Listed here are change in volume per atom, density of states near the Fermi level and substitution energy for 6 indium-doped crystals that contain aluminium. The values were obtained from calculations with r2SCAN in the unnamed code.

```
crystal,crystal structure,defect,change in volume (%),DOS within 0.4 eV of the Fermi level (states/eV per atom),substitution energy (eV)
Ba3Al3Ga2,P6_3/mmc,"In-doped, cell of 32 atoms",1.256,0.4,0.042
Ti3AlC,Pm-3m,"In-doped, cell of 35 atoms",0.627,0.7,0.060
ScAl,CsCl type,"In-doped, cell of 32 atoms",1.107,0.5,0.112
Sr2AlGa3Au4,C222,"In-doped, cell of 30 atoms",1.495,0.4,0.882
TaAl3,I4/mmm,"In-doped, cell of 36 atoms",1.147,0.2,1.089
Al3Rh2Ru,P4/mmm,"In-doped, cell of 24 atoms",2.229,0.3,1.893
```

In-doped Al3Rh2Ru shows the highest substitution energy of the table and In-doped Ba3Al3Ga2 the lowest. Crystals with a higher substitution energy mostly have a lower density of states near the Fermi level. An exception is seen for In-doped ScAl and In-doped Ba3Al3Ga2: In-doped ScAl has the higher substitution energy of the two (0.112 eV against 0.042 eV), yet its density of states near the Fermi level is higher (0.5 states/eV per atom against 0.4 states/eV per atom). The defect energies refer to the pure elements as the source and sink of exchanged atoms. The defects are neutral.